Computed outward shift of the neighbours and maximum atomic spin moment in point defects in crystals that contain fluorine

For 9 point defects in crystals that contain fluorine, the outward shift of the neighbours and maximum atomic spin moment were calculated with r2SCAN in VASP 6.6.1, and the results are collected in the table.

\begin{tabular}{lrrrr}
\hline
crystal & crystal structure & defect & mean outward shift of neighbours (Å) & max. spin moment of an atom (μB) \\
\hline
CsCdF3 & cubic perovskite & Cd vacancy, cell of 39 atoms & 0.17 & 0.132 \\
RbCdF3 & cubic perovskite & Cd vacancy, cell of 39 atoms & 0.13 & 0.105 \\
VTlAgF6 & F-43m & Tl vacancy, cell of 35 atoms & 0.10 & 0.784 \\
ScF3 & ReO3 type & F vacancy, cell of 31 atoms & -0.04 & 0.213 \\
KMgF3 & cubic perovskite & K vacancy, cell of 39 atoms & 0.07 & 0.041 \\
BaClF & P4/nmm & Ba vacancy, cell of 23 atoms & 0.22 & 0.283 \\
NaBiF6 & Fm-3m & Bi vacancy, cell of 31 atoms & -0.39 & 0.772 \\
NaHF2 & I4/mcm & Na vacancy, cell of 31 atoms & 0.11 & 0.092 \\
CsF & rock salt & Cs vacancy, cell of 31 atoms & 0.18 & 0.076 \\
\hline
\end{tabular}

The maximum atomic spin moment does not follow the outward shift of the neighbours in any clear way for these crystals. The largest maximum atomic spin moment in the table belongs to the Tl vacancy in VTlAgF6 (0.784 μB), the smallest to the K vacancy in KMgF3 (0.041 μB).